Calculations with PBE in VASP give the density and volume per atom shown here. The set holds 10 crystals of space group P6/mmm. The calculations do not give the mean atomic mass. It follows directly from the formula.

| crystal | mean atomic mass (u) | density (g/cm³) | volume per atom (Å³) |
|---|---|---|---|
| Sn5H | 99.1 | 5.49 | 30.0 |
| Al6Pt | 51.0 | 4.06 | 20.9 |
| Sr2Re | 120.5 | 7.82 | 25.6 |
| Mo2Se2S | 76.4 | 5.09 | 24.9 |
| TiB | 29.3 | 3.55 | 13.7 |
| Hf4Pt | 181.8 | 13.34 | 22.6 |
| SiP7 | 30.6 | 3.24 | 15.7 |
| W3Sn2P | 136.7 | 11.09 | 20.5 |
| TaAl5 | 52.6 | 5.20 | 16.8 |
| AsS5 | 39.2 | 3.35 | 19.4 |

Volume per atom and mean atomic mass tend to move together. Where the volume per atom is larger, the mean atomic mass is mostly higher. Take Sn5H and Hf4Pt. Sn5H has the larger volume per atom, 30.0 Å³ against 22.6 Å³. But its mean atomic mass is lower, 99.1 u against 181.8 u. At the top of the range is Sn5H, with the largest volume per atom: 30.0 Å³. At the bottom is TiB, with 13.7 Å³.